A comparison of longitudinal speed of sound, Debye temperature, mean nearest-neighbour distance and minimum optical phonon frequency among crystals that contain aluminium

This section collects the longitudinal speed of sound, Debye temperature, mean nearest-neighbour distance and minimum optical phonon frequency of 8 crystals that contain aluminium. Every value was obtained from PBEsol calculations carried out in the unnamed code.

\begin{tabular}{lrrrr}
\hline
crystal & longitudinal speed of sound (km/s) & elastic Debye temperature (K) & mean nearest-neighbour distance (Å) & min. optical phonon at Γ (cm⁻¹) \\
\hline
Al3CoAg (P3m1) & 6.4 & 490.7 & 2.472 & 146.6 \\
Al4GaP5 (I-4) & 7.4 & 504.8 & 2.365 & 131.6 \\
YAlO3 (Imma) & 7.9 & 672.6 & 1.955 & 116.6 \\
Al3NiRhIr (P4mm) & 5.9 & 437.9 & 2.535 & 106.1 \\
TaAl2Ru3 (P4/mmm) & 6.2 & 469.6 & 2.619 & 92.1 \\
Al6Sb5P (Pmm2) & 5.0 & 304.2 & 2.567 & 48.3 \\
AlInAu2O4 (R-3m) & 4.7 & 312.9 & 2.042 & 45.4 \\
AlIn2BiAs2 (Cm) & 3.8 & 218.1 & 2.576 & 30.6 \\
\hline
\end{tabular}

Sorting the crystals by longitudinal speed of sound reveals a general tendency for the Debye temperature to be higher where the longitudinal speed of sound is higher. A counterexample is provided by Al6Sb5P, whose longitudinal speed of sound of 5.0 km/s is higher than the 4.7 km/s of AlInAu2O4, while its Debye temperature of 304.2 K is lower than that of AlInAu2O4, which is 312.9 K. Of the crystals listed, YAlO3 has the highest longitudinal speed of sound (7.9 km/s), while the lowest longitudinal speed of sound belongs to AlIn2BiAs2 (3.8 km/s).

It should be kept in mind that such calculations say nothing about whether each of these crystals can be made. Some are known only on paper.